Lattice parameter a, c-axis product of resistivity and mean free path and formation energy calculated for crystals of space group P4/mmm that contain silicon

The values in the table were obtained from PBEsol calculations in the unnamed code and cover the lattice parameter a, c-axis product of resistivity and mean free path and formation energy of 7 crystals of space group P4/mmm that contain silicon.

```
crystal   a (Å)  c-axis product of resistivity and mean free path (×10⁻¹⁶ Ω m²)  formation energy (eV/atom)
Pd4SiGe   3.937                                                           6.838                     -0.5708
NiPdSi4   3.846                                                          10.835                     -0.3542
HfNbSi2   3.673                                                          11.022                     -0.4114
ZrHfSiB   3.595                                                          11.641                     -0.4130
CoNiSi4   3.774                                                          16.297                     -0.5596
HfTiSi2   3.665                                                          34.424                     -0.5115
NbRu3Si2  2.910                                                          35.846                     -0.5850
```

A larger c-axis product of resistivity and mean free path tended to go with a smaller lattice parameter a in this set. The tendency did not hold for CoNiSi4 and HfNbSi2. Although the c-axis product of resistivity and mean free path of CoNiSi4 was larger (16.297 ×10⁻¹⁶ Ω m², compared with 11.022 ×10⁻¹⁶ Ω m²), its lattice parameter a came out larger (3.774 Å, compared with 3.673 Å). In this set, the c-axis product of resistivity and mean free path was largest for NbRu3Si2, with 35.846 ×10⁻¹⁶ Ω m², and smallest for Pd4SiGe, with 6.838 ×10⁻¹⁶ Ω m².